The table below gives the volume per atom and density of 9 crystals that contain zirconium, calculated with vdW-DF-cx in SIESTA 5.4.2. The mean atomic mass in the table is not a calculated result. It follows directly from the chemical formula.

| crystal | mean atomic mass (u) | volume per atom (Å³) | density (g/cm³) |
|---|---|---|---|
| ZrTe (NiAs type) | 109.4 | 23.870 | 7.6 |
| ZrPtSe4 (P2/m) | 100.4 | 22.568 | 7.4 |
| ZrTiSn2S8 (P2/m) | 52.7 | 21.798 | 4.0 |
| ZrRh (CsCl type) | 97.1 | 17.362 | 9.3 |
| PbZrO3 (cubic perovskite) | 69.3 | 14.369 | 8.0 |
| Zr3CN2 (P-3m1) | 52.3 | 12.270 | 7.1 |
| Zr2Hf5N7 (C2/m) | 83.8 | 11.649 | 11.9 |
| ZrHf5N6 (P2/m) | 89.0 | 11.609 | 12.7 |
| ZrTa2C3 (C2/m) | 81.5 | 11.564 | 11.7 |

As a rule, the crystals with a larger volume per atom have a lower density, though the rule is not strict. A counterexample is ZrTe, which has a larger volume per atom than ZrTiSn2S8 (23.870 Å³ against 21.798 Å³) and still a density that is higher (7.6 g/cm³ against 4.0 g/cm³). Why is ZrTe denser than ZrTiSn2S8 when its volume per atom is larger? Its atoms are heavier on average (109.4 u against 52.7 u). With density given by mean atomic mass over volume per atom, this difference in mass decides the comparison.